We consider here 11 crystals that contain molybdenum, whose shortest interatomic distance and density were computed with PBEsol in the unnamed code and are listed in the table that follows.

| crystal | shortest distance (Å) | density (g/cm³) |
|---|---|---|
| MoP (rock salt) | 2.45 | 7.2 |
| MoP (P-6m2) | 2.44 | 7.5 |
| LaMoN3 (R3c) | 1.86 | 7.2 |
| InMo3Se3 (P6_3/m) | 2.59 | 7.1 |
| MoSi2 (Fddd) | 2.54 | 6.4 |
| Co3Mo (P6_3/mmc) | 2.45 | 10.2 |
| Mo3Te4 (R-3) | 2.67 | 7.7 |
| MoP2 (Cmc2_1) | 2.16 | 6.1 |
| BaMoO3 (cubic perovskite) | 2.00 | 7.2 |
| Be12Mo (I4/mmm) | 2.09 | 3.1 |
| Mo2N (R-3m) | 2.13 | 9.7 |

At 10.2 g/cm³, the density of Co3Mo is the highest in the table, whereas that of Be12Mo, at 3.1 g/cm³, is the lowest. One looks in vain here for a systematic link between the density and the shortest interatomic distance. Although the density of LaMoN3, 7.2 g/cm³, is close to that of InMo3Se3, 7.1 g/cm³, their shortest interatomic distances differ markedly, at 1.86 Å and 2.59 Å.